For 12 films with (110) faces, the table gives the electron affinity and ionisation energy. These are calculated values, obtained with PBE0@PBE in GPAW. All calculations start from structures relaxed with PBEsol.

\begin{tabular}{lrrrr}
\hline
crystal & crystal structure & film & electron affinity (eV) & ionisation energy (eV) \\
\hline
C(110) & diamond & 3.8 Å, H-capped & 0.6 & 4.849 \\
BaS(110) & rock salt & 13.7 Å & 1.4 & 4.898 \\
MgO(110) & rock salt & 17.9 Å & 1.9 & 6.371 \\
SiGe(110) & zinc blende & 7.8 Å, H-capped & 2.8 & 5.241 \\
ZnCdTe2(110) & I-42d & 8.9 Å & 3.0 & 6.078 \\
GaAgSe2(110) & I-42d & 4.2 Å & 3.2 & 7.079 \\
CdSe(110) & zinc blende & 4.3 Å & 3.2 & 6.647 \\
BN(110) & zinc blende & 7.6 Å & 3.2 & 7.881 \\
SiS2(110) & I-42d & 11.4 Å & 3.6 & 7.872 \\
Cs2PtBr6(110) & Fm-3m & 3.8 Å & 3.8 & 7.533 \\
CdS(110) & zinc blende & 12.5 Å & 3.9 & 7.020 \\
AlP(110) & zinc blende & 17.4 Å & 4.1 & 6.550 \\
\hline
\end{tabular}

Of all the crystals listed, AlP(110) has the largest electron affinity (4.1 eV) and C(110) the smallest (0.6 eV). On the whole, a larger electron affinity goes with a higher ionisation energy, but not in every case. Compare AlP(110) and BN(110). The electron affinity is larger for AlP(110) (4.1 eV against 3.2 eV), but the ionisation energy of AlP(110) is lower (6.550 eV against 7.881 eV), contrary to the trend.